Using GPAW 26.7.0 and PBEsol, we obtained the band gap and mean nearest-neighbour distance of 7 films with (010) faces that contain sulfur, listed in the table that follows.

```json
[
  {"crystal": "Pt2Se3S(010)", "crystal structure": "Cm", "film": "5.6 Å", "band gap (eV)": 0.000, "mean nearest-neighbour distance (Å)": 2.389},
  {"crystal": "Nb2GeS(010)", "crystal structure": "Imm2", "film": "5.2 Å", "band gap (eV)": 0.000, "mean nearest-neighbour distance (Å)": 2.502},
  {"crystal": "ZrHfS2O2(010)", "crystal structure": "–", "film": "7 Å, S at the surface", "band gap (eV)": 0.000, "mean nearest-neighbour distance (Å)": 2.178},
  {"crystal": "Ge2TeS(010)", "crystal structure": "Cm", "film": "9.9 Å", "band gap (eV)": 0.539, "mean nearest-neighbour distance (Å)": 2.509},
  {"crystal": "ZrHfS4(010)", "crystal structure": "P2_1/c", "film": "9.4 Å", "band gap (eV)": 0.740, "mean nearest-neighbour distance (Å)": 2.467},
  {"crystal": "BaSeS(010)", "crystal structure": "Cc", "film": "7.2 Å", "band gap (eV)": 1.081, "mean nearest-neighbour distance (Å)": 2.557},
  {"crystal": "Cs2HfS3(010)", "crystal structure": "P2_1/m", "film": "3.9 Å", "band gap (eV)": 2.428, "mean nearest-neighbour distance (Å)": 2.713}
]
```

The band gap and the mean nearest-neighbour distance largely go together in this set: a larger band gap usually comes with a larger mean nearest-neighbour distance. ZrHfS4(010) and Nb2GeS(010) run against this pattern. ZrHfS4(010) has the larger band gap (0.740 eV vs. 0.000 eV), and still its mean nearest-neighbour distance, 2.467 Å, is smaller than the 2.502 Å found for Nb2GeS(010).